**Table of maximum gap near the Fermi level and maximum atomic spin moment for antimony-doped crystals**

Here we list 7 antimony-doped crystals together with their maximum gap near the Fermi level and maximum atomic spin moment. The values are results of mBJ calculations that we run in VASP 6.6.1. The crystal structures used here are relaxed beforehand with PBEsol.

| crystal | crystal structure | defect | max. gap near the Fermi level (eV) | max. spin moment of an atom (μB) |
|---|---|---|---|---|
| Si3N4 | P31c | Sb-doped, cell of 28 atoms | 1.97 | 0.239 |
| SiGeN2O | Cm | Sb-doped, cell of 30 atoms | 1.69 | 0.239 |
| MgO | rock salt | Sb-doped, cell of 32 atoms | 3.47 | 0.284 |
| Si2GeN4 | I-42d | Sb-doped, cell of 28 atoms | 1.95 | 0.197 |
| Mg2SiO4 | spinel | Sb-doped, cell of 28 atoms | 2.83 | 0.213 |
| Zn2SeS | R3m | Sb-doped, cell of 28 atoms | 1.23 | 0.320 |
| MgCdTe2 | P3m1 | Sb-doped, +1.6% biaxial strain in the (0001) plane, cell of 36 atoms | 1.87 | 0.210 |

The table places Sb-doped MgO at one end of the maximum gap near the Fermi level range, with 3.47 eV, and Sb-doped Zn2SeS at the other, with 1.23 eV. Across the table, maximum gap near the Fermi level and maximum atomic spin moment vary without a clear pattern between them. A mean maximum gap near the Fermi level of 2.72 eV holds for the 3 crystals that contain magnesium, against 1.71 eV for the remaining ones.